## Overview of defect formation energy and maximum shift of a host atom in point defects in crystals that contain silicon

Below are the defect formation energy and maximum shift of a host atom of 8 point defects in crystals that contain silicon. All values come from PBEsol calculations run in GPAW.

| crystal | crystal structure | defect | defect formation energy (eV) | max. shift of a host atom (Å) |
|---|---|---|---|---|
| LaYSi | I4/mmm | Si interstitial, cell of 31 atoms | -0.197 | 1.71 |
| Si14GePb | P-42m | Ge interstitial, cell of 33 atoms | 2.174 | 1.13 |
| Si5Ge7 | Pm | Si interstitial, cell of 25 atoms | 3.254 | 1.08 |
| Si3GeSn2N8 | Pm | N vacancy (site 1 of 8), cell of 27 atoms | 3.141 | 0.48 |
| HfTi2TaSi8 | Pm | Si vacancy (site 2 of 8), cell of 23 atoms | 0.589 | 0.32 |
| SiGe3 | R-3m | Li interstitial, cell of 33 atoms | 0.163 | 0.11 |
| GeSiC2 | P3m1 | C vacancy (next to 4 Ge), cell of 31 atoms | 1.805 | 0.06 |
| SiGe | Imm2 | Ge-on-Si antisite, cell of 32 atoms | 0.218 | 0.05 |

In this set, the defect formation energy does not follow the maximum shift of a host atom in any clear way. At 1.71 Å, the maximum shift of a host atom of the Si interstitial in LaYSi is the largest in the set. The maximum shift of a host atom of the Ge-on-Si antisite in SiGe, 0.05 Å, is the smallest.